### Maximum gap near the Fermi level and change in volume per atom for indium-doped crystals

The table below lists the maximum gap near the Fermi level and change in volume per atom of 9 indium-doped crystals, calculated with r2SCAN in the unnamed code.

```
crystal   crystal structure                                                                defect  max. gap near the Fermi level (eV)  change in volume (%)
Ta2O5                  C2/c                                            In-doped, cell of 28 atoms                               2.395                 2.809
Mg3Zn2O5             I4/mmm                                            In-doped, cell of 50 atoms                               2.416                 2.803
MgZn5O6                  Cm                                            In-doped, cell of 36 atoms                               1.341                 2.453
Mg3BN3             P6_3/mmc                                            In-doped, cell of 56 atoms                               1.615                 2.406
MgRh2O4              spinel                                            In-doped, cell of 56 atoms                               0.737                 1.309
MgTe                    R3m                                            In-doped, cell of 42 atoms                               1.788                 1.099
CdS                     R3m  In-doped, −0.75% biaxial strain in the (111) plane, cell of 32 atoms                               1.395                 0.824
GeTe                    R3m                                            In-doped, cell of 54 atoms                               0.295                 0.232
GeSn4Te5                 I4                                            In-doped, cell of 40 atoms                               0.320                -0.631
```

In general, a larger maximum gap near the Fermi level goes with a larger change in volume per atom in this table, though not in every case. One case against the tendency: In-doped MgTe, with a larger maximum gap near the Fermi level than In-doped MgZn5O6 (1.788 eV against 1.341 eV), has a change in volume per atom of 1.099 %, which is smaller than the 2.453 % of In-doped MgZn5O6. An exception of the same kind is In-doped CdS compared with In-doped MgRh2O4. Here In-doped CdS has the larger maximum gap near the Fermi level (1.395 eV against 0.737 eV for In-doped MgRh2O4), and its change in volume per atom is nevertheless smaller (0.824 % against 1.309 %). The maximum gap near the Fermi level ranges from 0.295 eV for In-doped GeTe to 2.416 eV for In-doped Mg3Zn2O5.